# Table of electron affinity, energy above the bulk, mean nearest-neighbour distance and minimum direct gap: single layers that contain iodine

Using the unnamed code at the rVV10 level, I obtained the electron affinity, energy above the bulk, mean nearest-neighbour distance and minimum direct gap of 7 single layers that contain iodine, as listed below.

```
crystal    electron affinity (eV)  energy above the bulk (J/m²)  mean nearest-neighbour distance (Å)  minimum direct gap (eV)
InBiI2Br4                    4.70                          0.24                                 2.83                    2.220
GePbI2Br2                    4.44                          0.25                                 2.99                    2.317
GeSnI2Br2                    4.40                          0.26                                 2.98                    2.071
ThTe2I2                      4.24                          0.29                                 3.04                    1.397
Ge3SnI8                      4.02                          0.26                                 3.08                    2.379
ZnI2                         3.54                          0.27                                 2.66                    2.608
MgI2                         3.00                          0.25                                 2.95                    3.812
```

Among these crystals, the electron affinity of InBiI2Br4 is largest, at 4.70 eV, while that of MgI2 is smallest, at 3.00 eV. Crystals with a larger electron affinity mostly have a smaller minimum direct gap.

I note an exception in InBiI2Br4 and ThTe2I2: InBiI2Br4 has the larger electron affinity (4.70 eV, against 4.24 eV for ThTe2I2), while its minimum direct gap of 2.220 eV is larger than the 1.397 eV of ThTe2I2. The 3 crystals that contain bromine have a mean electron affinity of 4.51 eV. For the others the mean is 3.70 eV.